The following table holds the mean nearest-neighbour distance and density of 7 crystals of space group Cm that contain arsenic. All values come from calculations with PBE+D3(BJ) in CP2K.

```
crystal       mean nearest-neighbour distance (Å)  density (g/cm³)
In4BSb3As2                                 2.4990            5.686
Ga2In4Sb3As3                               2.6326            5.493
In2AsP                                     2.5830            5.117
GaIn4As2P3                                 2.5146            4.974
Ga2AsP                                     2.3898            4.710
Al4Sb2AsP                                  2.4697            3.761
Al2AsP                                     2.3855            3.088
```

The density is highest for In4BSb3As2, at 5.686 g/cm³, and lowest for Al2AsP, at 3.088 g/cm³. Crystals with a larger mean nearest-neighbour distance mostly have a higher density as well. In2AsP departs from this tendency. Its mean nearest-neighbour distance is larger than that of In4BSb3As2 (2.5830 Å against 2.4990 Å), but its density is lower (5.117 g/cm³ against 5.686 g/cm³). Grouping the 4 crystals that contain indium gives a mean density of 5.317 g/cm³. Outside this group the mean is 3.853 g/cm³.